## Computed band gap and volume per atom of selected crystals that contain oxygen

The following entries cover 12 crystals that contain oxygen. Their band gap and volume per atom are calculated values, obtained with AM05 in VASP 6.6.1. The column of mean atomic mass is fixed by the formula of each crystal and is not a computed result.

```
crystal              structure  band gap (eV)  volume per atom (Å³)  mean atomic mass (u)
Ba2ZrTiO6                Fm-3m           2.34                 13.58                 50.97
SrRuO3        cubic perovskite           0.00                 11.97                 47.34
Li2ZrO3                   C2/c           3.91                 10.09                 25.52
Li2TiMoO6               P4/mmm           0.00                 11.22                 25.37
SrTi2SnO6               P4/mmm           1.45                 11.90                 39.81
ScTaO4                   I-4m2           2.70                 13.15                 48.32
NbO2                    rutile           0.00                 11.94                 41.63
Ba2SrCaNb2O9             P-3m1           2.89                 15.50                 48.81
Cs2CuAuO2                 C2/m           1.35                 28.57                 93.06
ZrHfTi2O8                  P-1           2.13                 11.45                 41.12
CsO2                    I4/mmm           0.00                 23.46                 54.97
AlGaCu2O4                P-3m1           1.41                 10.45                 35.97
```

No crystal in the table exceeds the volume per atom of Cs2CuAuO2, which is 28.57 Å³, and none falls below that of Li2ZrO3, which is 10.09 Å³. Crystals with a larger volume per atom tend to have a higher mean atomic mass as well, although the relation is not strict. The tendency does not hold for Li2TiMoO6 and Li2ZrO3. With a volume per atom of 11.22 Å³, Li2TiMoO6 exceeds Li2ZrO3 (10.09 Å³), while its mean atomic mass of 25.37 u is lower than the 25.52 u of Li2ZrO3.